Using UPET 0.3.1 with PET-OMAD-S, the Grüneisen parameter, elastic constant C12 and basal-plane thermal expansion coefficient at 300 K were calculated for 8 crystals that contain sodium, and the table below gives the values.

| crystal | Grüneisen parameter at 300 K | C12 (GPa) | basal-plane thermal expansion coefficient at 300 K (×10⁻⁶/K) |
|---|---|---|---|
| NaInO2 (R-3m) | 1.327 | 72.0 | 14.80 |
| NaSbN2 (R-3m) | 1.211 | 70.1 | 8.98 |
| NaSnN (P6_3mc) | 1.230 | 37.6 | 8.09 |
| NaInSi (P4/nmm) | 1.446 | 31.8 | 25.07 |
| NaBiS2 (R-3m) | 1.706 | 26.0 | 17.30 |
| NaZnP (P4/nmm) | 1.700 | 21.9 | 25.26 |
| NaHF2 (R-3m) | 1.195 | 14.9 | 48.87 |
| Na3Sb (P6_3/mmc) | 1.160 | 13.8 | 35.38 |

At one end of the range lies NaInO2, with an elastic constant C12 of 72.0 GPa. At the other lies Na3Sb, with 13.8 GPa. A tendency can be seen for the elastic constant C12 to be lower in crystals whose basal-plane thermal expansion coefficient at 300 K is larger. Compared with NaSnN, NaInO2 has the larger basal-plane thermal expansion coefficient at 300 K (14.80 ×10⁻⁶/K against 8.09 ×10⁻⁶/K). Even so, its elastic constant C12 is higher: 72.0 GPa against 37.6 GPa.